For 10 crystals of space group I4/mmm, the volume per atom and net spin moment per atom were calculated with PBEsol, using GPAW 26.7.0. The results are collected in the following table. The mean atomic mass was not a result of the calculations. It followed directly from the formula.

| crystal | volume per atom (Å³) | net moment per atom (μB) | mean atomic mass (u) |
|---|---|---|---|
| MnCd2O4 | 11.22 | 0.000 | 49.11 |
| AlFe2Mo | 12.28 | 0.000 | 58.66 |
| Cs2CuCl4 | 28.86 | 0.076 | 67.31 |
| CeCu2Ge2 | 16.91 | 0.083 | 82.49 |
| CrBe12 | 8.21 | 0.108 | 12.32 |
| CeAg2Ge2 | 19.59 | 0.148 | 100.22 |
| LaCo2As2 | 16.68 | 0.332 | 81.32 |
| VCo3 | 10.69 | 0.500 | 56.94 |
| LaMn2Ge2 | 17.50 | 0.745 | 78.81 |
| AlFeCoNi | 11.34 | 1.050 | 50.11 |

In most cases, a crystal with a larger volume per atom than another also had a higher mean atomic mass. This did not hold for Cs2CuCl4 and CeCu2Ge2. The volume per atom of Cs2CuCl4 was larger (28.86 Å³ against 16.91 Å³), while its mean atomic mass was lower (67.31 u against 82.49 u). Of all the crystals listed, Cs2CuCl4 had the largest volume per atom and CrBe12 the smallest.